**Calculated minimum direct gaps, crystals that contain boron**

Runs in PySCF 2.15.1 with B3LYP gave the minimum direct gaps of the 7 crystals that contain boron listed in the table. The crystal structures had been relaxed with r2SCAN before these calculations. The column for mean atomic mass came from the chemical formula alone, not from any calculation.

```
crystal	structure	mean atomic mass (u)	minimum direct gap (eV)
B2PN	P-4m2	16.7	2.252
BP	zinc blende	20.9	4.956
AlB3P4	Amm2	22.9	2.178
B2AsN	P-4m2	27.6	1.577
BAs	zinc blende	42.9	4.710
AlB3As4	Amm2	44.9	2.064
BSb	zinc blende	66.3	4.227
```

The largest minimum direct gap in the table was found for BP, at 4.956 eV. The smallest minimum direct gap was that of B2AsN, at 1.577 eV. No clear tendency linked the minimum direct gap to the mean atomic mass among these crystals. Series: BP 4.956 eV, BAs 4.710 eV, BSb 4.227 eV. Down the group, the minimum direct gap fell at each step.